Using VASP 6.6.1 with G0W0@PBEsol, we calculated the minimum direct gaps of 11 crystals with the fluorite structure. The results are tabulated here. Crystal structures were relaxed beforehand with PBEsol. The formula alone determines the mean atomic mass listed in the table.

| crystal | mean atomic mass (u) | minimum direct gap (eV) |
|---|---|---|
| SiO2 | 20.0 | 3.6 |
| CaF2 | 26.0 | 11.0 |
| TiO2 | 26.6 | 3.0 |
| ZrO2 | 41.1 | 5.3 |
| SrF2 | 41.9 | 10.4 |
| SrCl2 | 52.8 | 8.0 |
| BaF2 | 58.4 | 9.8 |
| HfO2 | 70.2 | 5.4 |
| PbF2 | 81.7 | 6.6 |
| SrBr2 | 82.5 | 6.7 |
| PbCl2 | 92.7 | 5.0 |

Among all entries, CaF2 has the largest minimum direct gap at 11.0 eV, while TiO2 has the smallest at 3.0 eV. No clear relation between minimum direct gap and mean atomic mass is apparent in this table. For ZrO2 and HfO2, the minimum direct gaps almost coincide at 5.3 eV and 5.4 eV, while the mean atomic masses are 41.1 u and 70.2 u.